Density of states near the Fermi level and density across a set of crystals that contain zinc

Using the unnamed code with PBEsol, the density of states near the Fermi level and density were calculated for 6 crystals that contain zinc. The table below shows what came out. The mean atomic mass is not a result of the calculations. It follows directly from the chemical formula.

| crystal | structure | DOS within 0.2 eV of the Fermi level (states/eV per atom) | mean atomic mass (u) | density (g/cm³) |
|---|---|---|---|---|
| SrZnAu5 | I-4m2 | 0.4 | 162.5 | 14.160 |
| LaZnGaPt | R3m | 0.6 | 117.3 | 9.333 |
| Zn2Ni6C | Fm-3m | 0.2 | 55.0 | 8.787 |
| ZnCoPb2Se4 | P4/mmm | 0.6 | 106.8 | 6.460 |
| ZnGa2 | fluorite | 0.3 | 68.3 | 6.372 |
| Zn2SeS | R-3m | 0.2 | 60.4 | 5.896 |

As a rule, crystals with a higher density of states near the Fermi level also have a higher mean atomic mass, though the rule does not hold in every case. We can see an exception when we compare ZnCoPb2Se4 with SrZnAu5. ZnCoPb2Se4 has the higher density of states near the Fermi level (0.6 states/eV per atom against 0.4 states/eV per atom), and yet its mean atomic mass of 106.8 u is lower than the 162.5 u of SrZnAu5.